Using PBEsol in SIESTA 5.4.2, we calculated the lattice parameter a and density of 7 crystals of space group P-4m2 that contain bismuth, and the results are listed below. The column for mean atomic mass is taken from the formula of each crystal, not from the calculations. Not every crystal here is necessarily makeable, and these calculations cannot settle that. Some exist only on paper.

```
crystal,a (Å),mean atomic mass (u),density (g/cm³)
AgBi3As2Te2,5.043,142.48,6.58
AlInBi2,4.648,139.94,6.57
AlGaBi2,4.519,128.67,6.59
Bi2SeCl2O,4.306,97.31,7.08
Bi2SCl2O,4.222,89.49,6.87
Ga6BiSbAs4,4.164,87.40,5.69
Al2BiAs,4.270,84.47,5.09
```

The largest lattice parameter a in the table belongs to AgBi3As2Te2 (5.043 Å). The smallest lattice parameter a belongs to Ga6BiSbAs4 (4.164 Å). In most cases, the crystals with a higher mean atomic mass also show a larger lattice parameter a. Exceptions exist. For Bi2SCl2O, the mean atomic mass is 89.49 u and the lattice parameter a 4.222 Å, for Al2BiAs they are 84.47 u and 4.270 Å, so the mean atomic mass of Bi2SCl2O is higher while its lattice parameter a is smaller.